Listed below are the density of states near the Fermi level and Fermi velocity of 10 crystals with the fcc structure. None of the values is taken from experiment: each was calculated with AM05, with Elk used for the runs. Before the values were computed, the structures were relaxed with PBEsol.

| crystal | DOS within 0.2 eV of the Fermi level (states/eV per atom) | mean Fermi velocity (×10⁵ m/s) |
|---|---|---|
| Na | 0.462 | 10.568 |
| Nb | 1.469 | 5.222 |
| Rh | 1.266 | 6.221 |
| Pb | 0.490 | 14.306 |
| Au | 0.284 | 13.359 |
| Fe | 1.622 | 3.762 |
| Mg | 0.463 | 11.366 |
| Ru | 1.042 | 6.946 |
| Ca | 1.291 | 3.688 |
| Ni | 1.663 | 2.857 |

Of the crystals listed, Pb has the highest Fermi velocity (14.306 ×10⁵ m/s), while Ni has the lowest Fermi velocity (2.857 ×10⁵ m/s). The Fermi velocity and the density of states near the Fermi level are seen to move in opposite directions in most cases, so that crystals with a higher Fermi velocity tend to show a lower density of states near the Fermi level. The trend does not hold for Pb and Na: although Pb has the higher Fermi velocity of the two (14.306 ×10⁵ m/s against 10.568 ×10⁵ m/s), its density of states near the Fermi level of 0.490 states/eV per atom is higher than the 0.462 states/eV per atom of Na.